## Computed lattice parameter c, elastic constant C44 and longitudinal speed of sound of crystals of space group I4/m that contain nitrogen

The values of lattice parameter c, elastic constant C44 and longitudinal speed of sound in the table come from MACE-MPA-0 calculations in MACE on 6 crystals of space group I4/m that contain nitrogen.

```
crystal,c (Å),C44 (GPa),longitudinal speed of sound (km/s)
ZrHf4N5,4.5503,105,6.01
Hf5CN4,4.5398,148,6.13
ScHf4N5,4.5235,136,6.30
Zr5CN4,4.6160,131,7.94
Sc4AlN5,4.4581,169,9.91
Ti5CN4,4.2455,179,10.03
```

Where the longitudinal speed of sound is higher, the elastic constant C44 is usually higher too. An exception is Zr5CN4, whose longitudinal speed of sound of 7.94 km/s is higher than that of Hf5CN4 (6.13 km/s), while its elastic constant C44, 131 GPa, is lower than that of Hf5CN4, 148 GPa. The longitudinal speed of sound drops at every step of the series Ti5CN4 10.03 km/s, Zr5CN4 7.94 km/s, Hf5CN4 6.13 km/s. The longitudinal speed of sound ranges from 6.01 km/s for ZrHf4N5 to 10.03 km/s for Ti5CN4. Despite a similar longitudinal speed of sound, 6.01 km/s for ZrHf4N5 and 6.13 km/s for Hf5CN4, the two differ clearly in the elastic constant C44: 105 GPa against 148 GPa.